Calculated formation energy and maximum atomic spin moment of crystals of space group Cmce

The following table holds calculated values of the formation energy and maximum atomic spin moment for 13 crystals of space group Cmce. The calculations were done with PBE in VASP 6.6.1. The column with the mean atomic mass is given by the formula alone and is not a calculated result.

| crystal | formation energy (eV/atom) | mean atomic mass (u) | max. spin moment of an atom (μB) |
|---|---|---|---|
| Mn2Cr2NiGe4 | 0.125 | 63 | 2.9 |
| Sr3FeSn2Sb | -0.432 | 97 | 2.5 |
| TiFeSn3 | -0.029 | 92 | 2.2 |
| Cr2AlSn2 | 0.115 | 74 | 2.0 |
| Li2VGaFe | 0.172 | 38 | 2.0 |
| Y3FeAs3 | -1.131 | 78 | 2.0 |
| Ba3MnSi3 | -0.182 | 79 | 0.5 |
| CoOsSi4 | -0.355 | 60 | 0.0 |
| V2AlSn2 | -0.123 | 73 | 0.0 |
| Ba2Co5Si4 | -0.371 | 62 | 0.0 |
| MnSiP | -0.311 | 38 | 0.0 |
| V2BeIn2 | 0.153 | 68 | 0.0 |
| La2Co2Sn | -0.278 | 103 | 0.0 |

Of all crystals listed, Li2VGaFe has the highest formation energy, at 0.172 eV/atom, and Y3FeAs3 the lowest, at -1.131 eV/atom. No clear tendency is found when the formation energy is compared with the mean atomic mass in this set. A mean formation energy of 0.067 eV/atom is found for the 3 crystals that contain vanadium, compared with -0.285 eV/atom for the rest.